We calculate net spin moments per atom for 8 crystals that contain nickel with PBEsol, running CP2K, and list the results below. We take structures that were relaxed beforehand with r2SCAN, not with the method of these calculations. Unlike the other columns, the mean atomic mass is read off the formula rather than computed.

| crystal | structure | net moment per atom (μB) | mean atomic mass (u) |
|---|---|---|---|
| LaNi5 | P6/mmm | 0.22 | 72 |
| GaNi3 | Cu3Au type | 0.20 | 61 |
| NiWO4 | P2/c | 0.33 | 51 |
| AlNi3 | Cu3Au type | 0.18 | 51 |
| Sr2NiMoO6 | I4/m | 0.20 | 43 |
| Sr2NiSO6 | I4/m | 0.20 | 36 |
| NiF2 | P4_2/mnm | 0.00 | 32 |
| NiF2 | rutile | 0.00 | 32 |

Averaged over the 3 crystals that contain oxygen, the net spin moment per atom is 0.24 μB, against 0.12 μB for the rest. The table shows the mean atomic mass mostly following the net spin moment per atom: larger net spin moment per atom, higher mean atomic mass. Compare Sr2NiSO6 with AlNi3: the net spin moment per atom of Sr2NiSO6 is larger (0.20 μB against 0.18 μB), and still its mean atomic mass is lower, at 36 u against 51 u.